We calculated the band gaps of 14 crystals of three elements. The method was GLLB-SC, and the program was GPAW. The geometries used here come from an earlier relaxation with PBEsol. Unlike the other columns, the mean atomic mass is not computed. It is fixed by the composition.

| crystal | structure | mean atomic mass (u) | band gap (eV) |
|---|---|---|---|
| NaLi2H3 | P-3m1 | 6.6 | 7.67 |
| TiSiO4 | Cmmm | 23.3 | 3.01 |
| CaTiO3 | I4/mcm | 27.2 | 4.47 |
| AlGa2N3 | P3m1 | 34.7 | 3.84 |
| NbAsO4 | Pna2_1 | 38.6 | 4.77 |
| ZrNF | half-Heusler | 41.4 | 5.90 |
| AlGa3P4 | Pmm2 | 45.0 | 2.61 |
| WMoO6 | I4/mmm | 47.0 | 1.59 |
| Mg6SbAs3 | Cm | 49.2 | 1.81 |
| InAgS2 | I-42d | 71.7 | 1.35 |
| CdSnS2 | P3m1 | 73.8 | 1.69 |
| MgCdTe2 | I-42d | 98.0 | 2.92 |
| Cd3Te2Se | P3m1 | 111.9 | 0.96 |
| RbAuTe | Pmma | 136.7 | 2.20 |

In this table, the mean atomic mass mostly falls as the band gap rises. A few crystals may depart from this. The trend does not hold for ZrNF and TiSiO4. ZrNF has a larger band gap than TiSiO4 (5.90 eV and 3.01 eV). Its mean atomic mass of 41.4 u is still higher than the 23.3 u of TiSiO4.

MgCdTe2 and WMoO6 form another exception. The band gap of MgCdTe2 (2.92 eV) is larger than that of WMoO6 (1.59 eV). The mean atomic mass of MgCdTe2 (98.0 u) is, however, higher than that of WMoO6 (47.0 u). The band gap of NaLi2H3 is the largest in this set, at 7.67 eV. At the other end, Cd3Te2Se has a band gap of 0.96 eV. Splitting the table helps here. The 3 crystals that contain cadmium average 1.86 eV in band gap, and the rest average 3.57 eV.